The table lists the distance to the site's neighbours and change in volume per atom of 20 point defects in crystals that contain molybdenum, as calculated with MACE-MPA-0 in MACE.

| crystal | crystal structure | defect | mean distance to neighbours (Å) | change in volume (%) |
|---|---|---|---|---|
| Mo3Sb7 | Im-3m | 3.57% Sn | 2.9364 | -0.01 |
| Al2Mo4CN | P-3m1 | 12.5% Zn | 2.8809 | 0.18 |
| Mo3Si | Pm-3n | 4.17% W | 2.8630 | 0.00 |
| WMo | CsCl type | 12.5% Pb | 2.8431 | 2.84 |
| TaMo4 | I4/m | Hf-doped, cell of 25 atoms | 2.8015 | 0.59 |
| Ti2Mo5 | Fmmm | 10% Ta | 2.8010 | 1.23 |
| Mo3Ge | Pm-3n | Ga-doped, cell of 32 atoms | 2.7795 | 0.12 |
| Al5Mo | P6_322 | V-doped, cell of 36 atoms | 2.7721 | -0.07 |
| TiMo | CsCl type | V-doped, cell of 32 atoms | 2.7516 | -0.30 |
| W5Mo3 | C2/m | 11.1% Re | 2.7431 | -0.12 |
| Ru6WMo | P-6m2 | Co-doped, cell of 24 atoms | 2.7056 | -1.10 |
| CrMo2N3 | P-6m2 | 25% Sb | 2.6555 | 9.49 |
| Zr3WMo2N6 | R3 | 16.7% Hf | 2.2487 | -0.30 |
| WMoC2 | Pmm2 | 6.25% B | 2.2166 | 0.60 |
| TaMoC2 | Imm2 | 25% W | 2.1985 | -1.86 |
| MoO2 | P4_2/mnm | In-doped, cell of 24 atoms | 2.1735 | 0.78 |
| CrMo3N4 | P-3m1 | V-doped, cell of 32 atoms | 2.1054 | 0.12 |
| WMoO6 | P4mm | Nb-doped, cell of 32 atoms | 1.9641 | 0.96 |
| Na2MoO4 | spinel | Ta-doped, cell of 56 atoms | 1.8820 | 0.21 |
| MoB2 | P6_3/mmc | 12.5% C | 1.7142 | -2.78 |

The largest change in volume per atom in the table is found for CrMo2N3 with 25% Sb (9.49 %), the smallest for MoB2 with 12.5% C (-2.78 %). Sorting by the distance to the site's neighbours does not bring the change in volume per atom into any recognisable order.